Table of mean nearest-neighbour distance, formation energy and net spin moment per atom, calculated with PBEsol in SIESTA, covering 7 crystals that contain cobalt.

| crystal | structure | mean nearest-neighbour distance (Å) | formation energy (eV/atom) | net moment per atom (μB) |
|---|---|---|---|---|
| Fe5Co3 | Im-3m | 2.4316 | -0.0515 | 2.29 |
| MnFe2Co | Cmmm | 2.4142 | 0.0635 | 1.80 |
| Co2NiPt | I4/mmm | 2.5330 | -0.0437 | 1.14 |
| CdCoF4 | Cmmm | 2.0569 | -1.9145 | 0.50 |
| CoCu5 | C2/m | 2.4923 | 0.1204 | 0.23 |
| CoAuPb4 | I422 | 2.9367 | 0.2131 | 0.23 |
| CoCu2SnSe4 | C2 | 2.3841 | -0.0738 | 0.00 |

Of all entries, Fe5Co3 shows the largest net spin moment per atom (2.29 μB) and CoCu2SnSe4 the smallest (0.00 μB). The net spin moment per atom does not follow the formation energy in any obvious way across these crystals.